### Point defects in crystals that contain selenium and their calculated change in volume per atom and distance to the site's neighbours

For 13 point defects in crystals that contain selenium, the change in volume per atom and distance to the site's neighbours given below were obtained from r2SCAN+D3(BJ) calculations performed with VASP.

\begin{tabular}{lrrrr}
\hline
crystal & crystal structure & defect & change in volume (\%) & mean distance to neighbours (Å) \\
\hline
ZrSe3 & P2\_1/m & 12.5\% La & 3.2 & 3.0194 \\
GaInTeSe & R3m & 25\% Pb & 5.1 & 2.8777 \\
HfPtTeSe3 & Pm & 16.7\% I & 4.9 & 2.8469 \\
HfSn2SeS5 & P3m1 & Te-doped, cell of 36 atoms & 1.3 & 2.8393 \\
Sn2Se3S & P2/m & Cl-doped, cell of 24 atoms & 0.8 & 2.7935 \\
TeSe & P2 & 8.33\% Sb & -1.7 & 2.6758 \\
W4SeS7 & P3m1 & As-doped, cell of 36 atoms & -0.1 & 2.5316 \\
WSeS & P3m1 & 8.33\% As & -0.5 & 2.5210 \\
WTeSe & P6\_3mc & As-doped, cell of 24 atoms & -0.8 & 2.5190 \\
PtSnSe2S2 & P3m1 & Al-doped, cell of 24 atoms & -5.2 & 2.5114 \\
Mo2TeSe3 & P-6m2 & Cl-doped, cell of 36 atoms & -1.4 & 2.4704 \\
HfTiSe4 & P-3m1 & S-doped, cell of 24 atoms & -0.7 & 2.4428 \\
TiPtTe2Se2 & Pm & S-doped, cell of 24 atoms & -0.7 & 2.4244 \\
\hline
\end{tabular}

The data suggest that the distance to the site's neighbours is generally larger in crystals whose change in volume per atom is larger. An exception is S-doped HfTiSe4: its change in volume per atom (−0.7 %) is larger than that of TeSe with 8.33% Sb (−1.7 %), yet its distance to the site's neighbours (2.4428 Å) is smaller than that of TeSe with 8.33% Sb (2.6758 Å).